Results for crystals that contain indium: density and Grüneisen parameter

This memo collects calculated density and Grüneisen parameter for 12 crystals that contain indium. The calculations were run with r2SCAN in VASP.

```
crystal   structure  density (g/cm³)  Grüneisen parameter at 300 K
InS            Pnnm            4.904                         0.278
InP        wurtzite            4.707                         0.638
InAs       wurtzite            5.530                         0.660
InN        wurtzite            6.836                         0.720
In2SbAs         R3m            5.557                         0.732
GaIn3N4          Cm            6.733                         0.768
Ga3InN4          Cm            6.343                         0.809
NbInO4         P2/c            6.201                         0.874
InCuSe2       I-42d            5.681                         0.929
Al2InNi3      P-3m1            7.360                         1.950
InAs      NiAs type            6.753                         2.300
InNi      CsCl type            9.510                         2.635
```

At the upper end of the Grüneisen parameter values is InNi, with 2.635. At the lower end is InS, with 0.278. The Grüneisen parameter and the density mostly move in the same direction. A crystal with a larger Grüneisen parameter usually also has a higher density. One exception: InCuSe2 has a larger Grüneisen parameter than InN (0.929 against 0.720), while the density of InCuSe2 is lower (5.681 g/cm³ against 6.836 g/cm³). The series InN 0.720, InP 0.638, InAs (wurtzite) 0.660 replaces one element by the next one down its group. The Grüneisen parameter does not change in a single direction along it.